### Notes on crystals that contain chlorine: mean nearest-neighbour distance and band gap

This table lists the mean nearest-neighbour distance and band gap of 14 crystals that contain chlorine. All values were calculated with PBE+D3(BJ) in VASP.

| crystal | mean nearest-neighbour distance (Å) | band gap (eV) |
|---|---|---|
| ZrHfBr3Cl3 (P31m) | 2.576 | 0.00 |
| Mg2Br3Cl (Cm) | 2.594 | 4.59 |
| Cd2AsCl (P3m1) | 2.624 | 0.00 |
| ZrBr3Cl (P1) | 2.506 | 2.75 |
| Mg2BrCl3 (P-1) | 2.527 | 5.09 |
| Cu3TeS3Cl (R3m) | 2.305 | 0.81 |
| CdHgPCl (R3m) | 2.547 | 0.00 |
| RbKSeBr3Cl3 (R3m) | 2.711 | 1.92 |
| NaSbBr2Cl2 (Pm) | 2.725 | 1.79 |
| CsRbInAuCl6 (F-43m) | 2.801 | 0.00 |
| NbSbAs2Cl2 (P-6m2) | 2.753 | 0.00 |
| Rb2SeBr3Cl3 (R-3m) | 2.725 | 1.97 |
| LiLaPCl (R3m) | 2.764 | 2.01 |
| HfSnP2Cl2 (Pm) | 2.432 | 0.00 |

There is no clear link between the band gap and the mean nearest-neighbour distance here. The mean nearest-neighbour distance spans a range from 2.305 Å for Cu3TeS3Cl to 2.801 Å for CsRbInAuCl6. Some of these crystals exist only on paper. Calculations of this kind cannot show which of them can be made.